For 12 crystals that contain sodium, the band gaps were calculated with PBE+D3, using Quantum ESPRESSO 7.5. The results are collected in the table that follows. All structures entered the calculations already relaxed, the relaxation having been done with PBE. No calculation was needed for the mean atomic mass, which is fixed by the composition of each crystal.

```
crystal     structure  band gap (eV)  mean atomic mass (u)
NaLi7O4         P-43m           4.45                  11.3
NaLi2Si        I4/mmm           0.00                  16.2
Na7LiB4O10         P1           3.69                  16.9
Na2CO3           C2/m           3.88                  17.7
Na2CaOF2       P4/mmm           2.18                  23.3
NaLiS2           P3m1           1.04                  23.5
NaS             P-62m           0.82                  27.5
BaNaLi4Si2       Pmm2           0.00                  30.5
Na3SbO4          P2/c           2.16                  31.8
Na2SeO          P-6m2           0.32                  35.2
Na2LiBr2Cl       P3m1           4.28                  41.4
NaAgIBr           R3m           1.93                  84.4
```

Within this set, mean atomic mass and band gap vary without an evident link.

Band gaps calculated with PBE+D3 are usually smaller than those measured.